## Crystals that contain strontium: maximum zone-centre phonon frequency without LO shift, band gap and bulk modulus

I calculated the maximum zone-centre phonon frequency without LO shift, band gap and bulk modulus of 13 crystals that contain strontium with PBE, running VASP 6.6.1, and set out the values in the table below.

| crystal | structure | max. phonon at Γ, no LO shift (cm⁻¹) | band gap (eV) | bulk modulus (GPa) |
|---|---|---|---|---|
| CsSrI3 | cubic perovskite | 129.7 | 3.611 | 12.99 |
| SrMg | CsCl type | 163.9 | 0.000 | 19.91 |
| SrCl2 | fluorite | 170.8 | 5.220 | 33.81 |
| SrZrAg2Se4 | Cmm2 | 228.2 | 0.993 | 22.33 |
| SrAl2Ga2 | P-3m1 | 244.3 | 0.000 | 42.44 |
| SrLi3ScTe4 | P-43m | 322.7 | 1.986 | 28.60 |
| SrZnSi3 | I4mm | 332.2 | 0.000 | 65.89 |
| BaSrAl8 | Cmmm | 350.4 | 0.000 | 53.64 |
| Sr6BiAsN2 | Fm-3m | 382.3 | 0.365 | 45.42 |
| Sr6BiPN2 | Fm-3m | 389.2 | 0.406 | 46.15 |
| Sr2Li2AsP | Pmm2 | 409.6 | 0.667 | 40.37 |
| BaSrZr2O6 | Pmm2 | 723.8 | 3.209 | 141.60 |
| Sr3Zr2SnO9 | P4/mmm | 757.9 | 2.699 | 149.36 |

There is a tendency, though not a strict one, for the maximum zone-centre phonon frequency without LO shift to increase with the bulk modulus. Consider SrZnSi3 and Sr2Li2AsP. The bulk modulus is 65.89 GPa for SrZnSi3 and 40.37 GPa for Sr2Li2AsP, so SrZnSi3 has the higher bulk modulus. Its maximum zone-centre phonon frequency without LO shift, however, is lower: 332.2 cm⁻¹, as against 409.6 cm⁻¹.

Among the crystals that contain zirconium, of which there are 3, the maximum zone-centre phonon frequency without LO shift averages 570.0 cm⁻¹, while among the rest it averages 289.5 cm⁻¹. The maximum zone-centre phonon frequency without LO shift ranges from 129.7 cm⁻¹ for CsSrI3 to 757.9 cm⁻¹ for Sr3Zr2SnO9.